Comparison of density of states near the Fermi level, work function and mean nearest-neighbour distance across films with (001) faces

The following values of density of states near the Fermi level, work function and mean nearest-neighbour distance were computed for 11 films with (001) faces. All calculations were performed with LDA in CP2K.

| crystal | crystal structure | film | DOS within 0.2 eV of the Fermi level (states/eV per atom) | work function (eV) | mean nearest-neighbour distance (Å) |
|---|---|---|---|---|---|
| ZrN(001) | rock salt | 9.2 Å | 0.428 | 2.6 | 2.19 |
| Ti2N(001) | rutile | 7.5 Å | 0.890 | 3.2 | 1.98 |
| TiSi(001) | Pnma | 7.5 Å | 1.009 | 4.2 | 2.42 |
| Al(001) | – | 10 Å, Al at the surface | 0.485 | 4.4 | 2.82 |
| NiSi(001) | – | 11 Å, Si at the surface | 0.393 | 4.4 | 2.24 |
| MoSi2(001) | – | 8 Å, Si at the surface | 0.467 | 4.6 | 2.50 |
| GeSb(001) | rock salt | 5.7 Å | 0.366 | 4.8 | 2.69 |
| MoSiAs(001) | – | 8 Å, As at the surface | 0.682 | 4.8 | 2.59 |
| Cu(001) | fcc | 14.3 Å | 0.271 | 5.0 | 2.49 |
| Ni(001) | fcc | 5.2 Å | 1.553 | 5.1 | 2.39 |
| ZrB12(001) | Fm-3m | 11.1 Å | 0.161 | 5.5 | 1.73 |

Of the crystals listed, Al(001) has the largest mean nearest-neighbour distance (2.82 Å), while ZrB12(001) has the smallest mean nearest-neighbour distance (1.73 Å). The work function and the mean nearest-neighbour distance appear to vary independently of each other in this set.